Calculated substitution energy, change in volume per atom and distance to the site's neighbours of bismuth-doped crystals

The table lists the substitution energy, change in volume per atom and distance to the site's neighbours of 12 bismuth-doped crystals, calculated with HSE06 in the unnamed plane-wave code.

| crystal | crystal structure | defect | substitution energy (eV) | change in volume (%) | mean distance to neighbours (Å) |
|---|---|---|---|---|---|
| Al | fcc | Bi-doped, cell of 36 atoms | 1.61 | 3.3 | 3.01 |
| Ga2TeS2 | I4_1md | Bi-doped, cell of 40 atoms | 1.31 | 0.1 | 2.71 |
| PtSi | Pnma | Bi-doped, cell of 32 atoms | 5.77 | 4.7 | 2.91 |
| TiSi2 | Fddd | Bi-doped, cell of 36 atoms | 6.42 | 4.0 | 2.91 |
| La3SnO3 | C2/m | Bi-doped, cell of 28 atoms | -0.99 | 0.4 | 3.87 |
| MgCd2Hg2Te5 | I-4m2 | Bi-doped, cell of 30 atoms | 1.68 | 0.5 | 2.83 |
| Sr4SnO6 | R-3c | Bi-doped, cell of 44 atoms | 3.29 | 1.8 | 2.24 |
| NbTe2 | C2/m | Bi-doped, cell of 27 atoms | 1.31 | -0.4 | 2.93 |
| Ga4SnSb2Se | I-42m | Bi-doped, cell of 40 atoms | 0.48 | 0.5 | 2.71 |
| W2B | I4/mcm | Bi-doped, cell of 24 atoms | 5.52 | 2.4 | 2.85 |
| In2Si2O7 | C2/m | Bi-doped, cell of 33 atoms | 1.39 | 2.0 | 2.36 |
| SiO2 | C2/c | Bi-doped, cell of 24 atoms | 8.06 | 4.9 | 2.08 |

The change in volume per atom and the substitution energy tend to rise together, with a larger change in volume per atom usually accompanied by a higher substitution energy. One departure from this is found for Bi-doped Al compared with Bi-doped Sr4SnO6. The change in volume per atom is larger for Bi-doped Al (3.3 % against 1.8 %), but the substitution energy is lower (1.61 eV against 3.29 eV). Values of the change in volume per atom range from -0.4 % for Bi-doped NbTe2 to 4.9 % for Bi-doped SiO2. The defects are neutral, and their energies are given for atoms exchanged with the pure elements.